Table of substitution energy and change in volume per atom for point defects in crystals that contain carbon

For 11 point defects in crystals that contain carbon, the table lists substitution energy and change in volume per atom as calculated at the MACE-MPA-0 level in MACE.

\begin{tabular}{lrrrr}
\hline
crystal & crystal structure & defect & substitution energy (eV) & change in volume (\%) \\
\hline
Si2GeC & Pmm2 & Co-doped, cell of 32 atoms & -1.33 & -4.366 \\
HfSiC2 & R3m & B-doped, cell of 28 atoms & 1.84 & -3.436 \\
Zr2InC & P6\_3/mmc & Al-doped, cell of 32 atoms & 0.32 & -0.894 \\
TaC & WC type & Mo-doped, cell of 36 atoms & 0.23 & -0.603 \\
Si4Ge3C & R3m & P-doped, cell of 32 atoms & -0.19 & -0.548 \\
Nb2GaC & P6\_3/mmc & Ge-doped, cell of 32 atoms & 0.07 & -0.417 \\
C & diamond & N-doped, cell of 54 atoms & 1.20 & -0.002 \\
Ta3AlC2 & P6\_3/mmc & O-doped, cell of 48 atoms & -1.11 & 0.259 \\
HfTi3CN3 & R3m & Nb-doped, +4.5\% biaxial strain in the (0001) plane, cell of 32 atoms & 1.37 & 0.275 \\
TaCr3CN3 & P3m1 & P-doped, cell of 32 atoms & -0.06 & 2.441 \\
SnC3O8 & C2 & Ge-doped, cell of 24 atoms & -2.64 & 12.107 \\
\hline
\end{tabular}

In this set, knowing the change in volume per atom of a crystal tells little about its substitution energy. The change in volume per atom is largest for Ge-doped SnC3O8 and smallest for Co-doped Si2GeC. The 3 crystals that contain silicon have a mean change in volume per atom of -2.783 %, against 1.646 % for the others. The defect energies are for neutral defects, with atoms exchanged with the pure elements.